For 12 crystals that contain zirconium, the mean nearest-neighbour distance, density of states near the Fermi level and formation energy were calculated with PBE, using CP2K 2026.2. The results are given in the table below. The mean atomic mass is given by the formula of each crystal and does not come from the calculations.

| crystal | structure | mean nearest-neighbour distance (Å) | mean atomic mass (u) | DOS within 0.2 eV of the Fermi level (states/eV per atom) | formation energy (eV/atom) |
|---|---|---|---|---|---|
| ZrTiNiSi3 | Amm2 | 2.551 | 47.01 | 0.8 | -0.5346 |
| Zr4HgGeC2 | P-6m2 | 2.492 | 82.77 | 0.5 | -0.7686 |
| Zr2SN | P4/mmm | 2.464 | 57.13 | 0.5 | -1.3127 |
| Zr4Si3Ge | P2/m | 2.728 | 65.22 | 0.4 | -0.5952 |
| ZrMoSiN | R3m | 2.300 | 57.32 | 0.7 | -0.5756 |
| ZrHfSiGe | Pmmm | 2.744 | 92.61 | 0.4 | -0.5310 |
| ZrHfMoN3 | Imm2 | 2.049 | 67.95 | 0.4 | -1.1523 |
| Zr2CN | R3m | 2.172 | 52.12 | 0.4 | -0.9454 |
| ZrHfC2 | R-3m | 2.333 | 73.43 | 0.1 | -1.0096 |
| SrZrNi4Si4 | P4mm | 2.434 | 52.60 | 0.6 | -0.6307 |
| Sr2ZrAs4C | C2/m | 2.739 | 72.27 | 0.5 | -0.0946 |
| ZrTi | P-3m1 | 2.948 | 69.55 | 1.1 | 0.0495 |

- Among these crystals, the mean nearest-neighbour distance of ZrTi is the largest, at 2.948 Å. That of ZrHfMoN3 is the smallest, at 2.049 Å.
- The table shows a tendency for the formation energy to be higher in crystals whose mean nearest-neighbour distance is larger.
- An exception is found in Zr4HgGeC2 and ZrMoSiN: although the mean nearest-neighbour distance of Zr4HgGeC2 is larger (2.492 Å against 2.300 Å), its formation energy is lower than that of ZrMoSiN (-0.7686 eV/atom against -0.5756 eV/atom).
- The tendency is also not followed by Zr2SN relative to Zr2CN. At 2.464 Å, the mean nearest-neighbour distance of Zr2SN is larger than that of Zr2CN (2.172 Å), whereas the formation energy of Zr2SN, at -1.3127 eV/atom, is lower than that of Zr2CN, at -0.9454 eV/atom.
- Although the mean nearest-neighbour distance of Zr2SN (2.464 Å) is close to that of SrZrNi4Si4 (2.434 Å), their formation energy differs clearly: -1.3127 eV/atom against -0.6307 eV/atom.